## Results for crystals that contain tin: degrees of spin polarisation near the Fermi level

This table collects calculated degrees of spin polarisation near the Fermi level for 8 crystals that contain tin, obtained with PBE in FLEUR. Before these calculations, all structures had been relaxed with PBEsol. Mean atomic masses are taken from the formulas, while all other values are calculated.

```
crystal            degree of spin polarisation (%)  mean atomic mass (u)
Mn3Ru3Sn2 (P4mm)                              11.7                    88
Mn3Fe3Sn2 (P-6m2)                             26.4                    71
GaFe6Sn (P4/mmm)                              64.6                    65
HoOs2Sn2 (I4/mmm)                             81.3                   157
Co3NiSiSn (P3m1)                              33.6                    64
Fe4Si3Sn (R3)                                 68.1                    53
Mn3Ir3Sn2 (P4mm)                              11.5                   122
SmCuSn (P6_3mc)                               87.0                   111
```

Of all entries, SmCuSn has the highest degree of spin polarisation near the Fermi level, 87.0 %, and Mn3Ir3Sn2 the lowest, 11.5 %. The mean atomic mass does not follow the degree of spin polarisation near the Fermi level in any clear way here. For the 3 crystals that contain manganese, the mean degree of spin polarisation near the Fermi level comes to 16.5 %. The remaining crystals average 66.9 %.